For 10 crystals of space group Pm-3m we computed the bulk modulus, effective electron mass, Debye temperature and electronic permittivity at the PBEsol level in Quantum ESPRESSO 7.5. The results are given in the following table.

```
crystal  bulk modulus (GPa)  electron mass (mₑ)  elastic Debye temperature (K)  electronic relative permittivity
BaCd3F8                  92               0.423                            259                             2.804
Ba4Se3S                  42               0.399                            222                             5.391
Li8TeS3                  37               0.388                            449                             4.299
Li4I3Cl                  24               0.377                            230                             3.983
Rb4ClF3                  23               0.473                            206                             2.179
RbLi3I4                  17               0.311                            157                             3.672
Rb4IF3                   16               0.467                            169                             2.247
Rb4IBr3                  13               0.359                            129                             2.653
Rb4I3Br                  12               0.338                            116                             2.797
Cs3NaI4                  11               0.386                            101                             2.964
```

Crystals with a higher bulk modulus tend to have a higher Debye temperature as well, though not in every case. One exception is BaCd3F8 compared with Li8TeS3: BaCd3F8 has the higher bulk modulus of the two (92 GPa against 37 GPa), yet its Debye temperature is lower (259 K against 449 K). If we take only the 6 crystals that contain iodine, the mean bulk modulus is 16 GPa. For the rest it is 48 GPa. Looking at the bulk modulus, BaCd3F8 comes out on top with 92 GPa, and Cs3NaI4 comes last with 11 GPa.